Calculated elastic constant C13, volume per atom and elastic constant C11 of crystals of space group P3_121

I used VASP with r2SCAN to calculate the elastic constant C13, volume per atom and elastic constant C11 of 6 crystals of space group P3_121. The table collects the results.

| crystal | C13 (GPa) | volume per atom (Å³) | C11 (GPa) |
|---|---|---|---|
| S | 5 | 27.37 | 8 |
| Te | 17 | 36.11 | 21 |
| HgTe | 9 | 32.74 | 25 |
| HgSe | 11 | 27.84 | 28 |
| GeS2 | 14 | 23.30 | 47 |
| GeO2 | 29 | 13.72 | 64 |

Crystals with a higher elastic constant C11 mostly have a higher elastic constant C13 as well. I note HgSe and Te as one departure from the rule. The elastic constant C11 of HgSe (28 GPa) is higher than that of Te (21 GPa), and still its elastic constant C13, 11 GPa, is lower than 17 GPa. No crystal here has an elastic constant C11 above that of GeO2 (64 GPa) or below that of S (8 GPa).